Exercise: transverse speed of sound and maximum zone-centre phonon frequency without LO shift for crystals of space group Pmm2

The table holds calculated transverse speed of sound and maximum zone-centre phonon frequency without LO shift for 14 crystals of space group Pmm2. The method was SevenNet-l3i5, and the program was SevenNet.

| crystal | transverse speed of sound (km/s) | max. phonon at Γ, no LO shift (cm⁻¹) |
|---|---|---|
| TaWCN | 3.1 | 593 |
| Sr2ZrHfO6 | 3.3 | 746 |
| KLaZr2O6 | 3.4 | 720 |
| LuYZrTa | 1.6 | 141 |
| Cd4Te3S | 1.6 | 229 |
| ZnCoPdPt | 1.8 | 183 |
| TiVN2 | 4.9 | 653 |
| CoNiSiGe | 2.5 | 404 |
| Al4Co2NiIr | 2.9 | 356 |
| Cu5PdSn2 | 1.5 | 204 |
| KLaHf2O6 | 3.2 | 740 |
| Au3Pd3Sn2 | 1.0 | 152 |
| AlIn5Sb2As4 | 1.9 | 330 |
| InCdAg2 | 0.9 | 130 |

- TiVN2 has the highest transverse speed of sound in the table, 4.9 km/s. The lowest transverse speed of sound belongs to InCdAg2, with 0.9 km/s.
- There is a trend. A higher transverse speed of sound tends to go with a higher maximum zone-centre phonon frequency without LO shift.
- The trend fails for TiVN2 and Sr2ZrHfO6. Their transverse speed of sound values are 4.9 km/s and 3.3 km/s. Their maximum zone-centre phonon frequency without LO shift values are 653 cm⁻¹ and 746 cm⁻¹. The maximum zone-centre phonon frequency without LO shift of TiVN2 is lower, although its transverse speed of sound is higher.
- Split the table in two. The 3 crystals that contain palladium have a mean transverse speed of sound of 1.4 km/s. The rest have 2.7 km/s.